This memo covers 16 films that contain oxygen. For each one the table gives minimum direct gap, ionisation energy and electron affinity, as calculated with HSE06@PBE in GPAW 26.7.0. Structural relaxation was done separately and earlier, with r2SCAN.

| crystal | crystal structure | film | minimum direct gap (eV) | ionisation energy (eV) | electron affinity (eV) |
|---|---|---|---|---|---|
| Cs2O(11-20) | R-3m | 4.1 Å | 2.0 | 3.118 | 1.14 |
| HfO2(010) | P2_1/c | 5.2 Å | 3.5 | 5.088 | 1.63 |
| LaYO3(10-10) | R32 | 5.2 Å | 3.7 | 5.209 | 1.51 |
| La2SO2(11-20) | P-3m1 | 4.0 Å | 4.1 | 5.277 | 1.36 |
| ZrSeO(100) | P4/nmm | 7.3 Å | 2.2 | 5.555 | 3.35 |
| NaHO(010) | P2_1/m | 8.4 Å | 4.3 | 5.664 | 1.38 |
| SrZrO3(001) | Pnma | 5.8 Å | 4.9 | 6.546 | 1.69 |
| PbHBrO(100) | Pnma | 10.9 Å | 3.9 | 7.281 | 3.49 |
| NaNO2(010) | Imm2 | 13.5 Å | 3.9 | 7.557 | 3.71 |
| ZnSnO3(0001) | R-3 | 18.7 Å | 3.5 | 8.190 | 4.66 |
| YNbO4(010) | C2/c | 10.9 Å | 5.6 | 8.317 | 2.79 |
| Al2O3(100) | C2/m | 5.7 Å | 6.2 | 8.331 | 2.16 |
| YAsO4(001) | I4_1/a | 8.4 Å | 5.8 | 8.678 | 2.89 |
| HfSnO4(110) | I4_1md | 7.2 Å | 4.0 | 8.956 | 4.96 |
| NaReO4(001) | I4_1/a | 8.7 Å | 5.2 | 9.251 | 4.02 |
| SiO2(0001) | P3_221 | 12.7 Å | 5.9 | 9.735 | 3.93 |

Sorting by minimum direct gap mostly sorts by ionisation energy as well: crystals with a larger minimum direct gap generally show a higher ionisation energy. La2SO2(11-20) and ZnSnO3(0001) are a case where it does not hold. La2SO2(11-20) has 4.1 eV for minimum direct gap and ZnSnO3(0001) has 3.5 eV, yet the ionisation energy of La2SO2(11-20) is lower, at 5.277 eV against 8.190 eV. NaHO(010) and NaNO2(010) do not follow the trend either. The minimum direct gap of NaHO(010) is larger (4.3 eV versus 3.9 eV), while its ionisation energy is lower (5.664 eV versus 7.557 eV for NaNO2(010)).